**The elastic constant C44 and minimum optical phonon frequency of crystals that contain nickel**

This table gives calculated elastic constant C44 and minimum optical phonon frequency for 13 crystals that contain nickel. The method is MEAM, and the program is LAMMPS 22 Jul 2025.

```
crystal    structure  C44 (GPa)  min. optical phonon at Γ (cm⁻¹)
FeCoNi6         R-3m      20.72                               98
FeCoNi2          R3m      24.23                               94
Fe7Ni2         P-31m      42.16                               97
Ni3Pd4          R-3m      52.25                               46
MnCo3Ni          R3m      64.98                               84
V3Ni2         I4/mmm      69.77                               88
FeCoNi          I4mm      84.79                              130
FeCoNi2         P4mm      89.07                              116
Ni3Pd2        I4/mmm      91.32                               94
Fe2Co3Ni3      P-4m2     100.08                              148
MnFe2Ni9      P4/mmm     103.84                              103
Fe4Ni         I4/mmm     110.79                              165
FeCoNi6       P4/mmm     115.77                              146
```

The elastic constant C44 and the minimum optical phonon frequency tend to rise together: a higher elastic constant C44 usually comes with a higher minimum optical phonon frequency. The tendency does not hold for MnCo3Ni and FeCoNi6 (R-3m). The elastic constant C44 of MnCo3Ni is higher (64.98 GPa against 20.72 GPa), but its minimum optical phonon frequency is lower (84 cm⁻¹ against 98 cm⁻¹). The trend also fails for V3Ni2 relative to Fe7Ni2. Although its elastic constant C44 is higher (69.77 GPa versus 42.16 GPa), V3Ni2 has a minimum optical phonon frequency of 88 cm⁻¹, which is lower than the 97 cm⁻¹ of Fe7Ni2.